Point defects in crystals that contain selenium, with computed gap between filled and empty levels and defect formation energy

For 10 point defects in crystals that contain selenium, the gap between filled and empty levels and defect formation energy were calculated with r2SCAN, using GPAW, and the results are collected in the following table.

| crystal | crystal structure | defect | gap between filled and empty levels (eV) | defect formation energy (eV) |
|---|---|---|---|---|
| TaCu3Se4 | P-43m | Se vacancy, cell of 31 atoms | 1.513 | 4.0 |
| Cd3SeS2 | Imm2 | Cd vacancy (next to 2 S and 2 Se), cell of 29 atoms | 1.316 | 3.8 |
| Cd2TeSe | R3m | Cd vacancy (next to 3 Se and 1 Te), cell of 27 atoms | 0.000 | 3.3 |
| Pb4Te2SeS | Pmm2 | Pb vacancy (site 3 of 4), cell of 31 atoms | 0.000 | 2.4 |
| MgSn2Se2S | P-3m1 | Sn-on-S antisite, cell of 24 atoms | 0.000 | 2.3 |
| GeAsSe | – | As vacancy, sheet, cell of 23 atoms | 0.000 | 2.0 |
| Tl3AsSe3 | R3m | As-on-Se antisite, cell of 28 atoms | 0.046 | 1.7 |
| SnSeS | Imma | S-on-Se antisite, cell of 24 atoms | 0.787 | -0.1 |
| Sb4Te3Se3 | C2/m | Se-on-Te antisite (6-fold site), cell of 30 atoms | 0.278 | -0.3 |
| K2Se3 | Cmc2_1 | Se vacancy (7-fold site), cell of 29 atoms | 0.940 | -0.7 |

When the gap between filled and empty levels is compared with the defect formation energy, no consistent pattern is found for these crystals. If the crystals that contain tellurium are taken separately, 3 in number, their mean gap between filled and empty levels is found to be 0.093 eV, compared with 0.657 eV for the remainder.